# Minimum direct gaps of crystals that contain gold

The table lists the minimum direct gaps of 10 crystals that contain gold, calculated with LDA (VWN) in FLEUR. Relaxation of the structures was done earlier with PBEsol, not with the method used here. The mean atomic mass is not a calculated result but follows from the formula.

```
crystal                mean atomic mass (u)  minimum direct gap (eV)
Rb4KNaAu2O2 (P4/mmm)                     83                      0.4
ZnAu2SiS4 (I-4)                          77                      0.5
ScAuGe (half-Heusler)                   105                      0.8
Li3AuO (Pm-3m)                           47                      0.8
Na3AuO (Pm-3m)                           56                      1.0
ScAuSn2O6 (Pmm2)                         58                      1.0
AgAu3O2 (R-3m)                          122                      1.1
In2AuCl3 (P-3m1)                         89                      1.1
Li2AuCl3 (P-3m1)                         53                      1.8
KAuS (Cmcm)                              89                      2.1
```

Of all entries, KAuS has the largest minimum direct gap (2.1 eV) and Rb4KNaAu2O2 the smallest minimum direct gap (0.4 eV). The mean atomic mass says little about the minimum direct gap in this set of crystals.